## Computed surface energy, band gap and maximum atomic spin moment of selected films that contain tellurium

For 6 films that contain tellurium, the surface energy, band gap and maximum atomic spin moment given here were calculated with PBEsol, using VASP 6.6.1.

| crystal | crystal structure | film | surface energy (J/m²) | band gap (eV) | max. spin moment of an atom (μB) |
|---|---|---|---|---|---|
| Mn2TeSe(11-20) | R3m | 4.2 Å | 0.370 | 0.000 | 4.3 |
| MnCdTeSe(11-20) | R3m | 8.7 Å | 0.291 | 0.279 | 4.3 |
| MnTe(110) | rock salt | 7.9 Å | 0.616 | 0.000 | 4.2 |
| Cr3Te2Se(11-20) | P-6m2 | 5.7 Å | 0.571 | 0.000 | 3.8 |
| CrAgTe2(11-20) | P-3m1 | 4.2 Å | 0.355 | 0.000 | 3.1 |
| FeCoTe2(100) | Imm2 | 9.8 Å | 0.829 | 0.000 | 1.9 |

At the upper end of the surface energy values stands FeCoTe2(100), with 0.829 J/m². At the lower end stands MnCdTeSe(11-20), with 0.291 J/m². Crystals with a larger band gap tend, on the whole, to have a lower surface energy. Separating the 3 crystals that contain selenium from the others gives mean surface energy values of 0.411 J/m² and 0.600 J/m² respectively.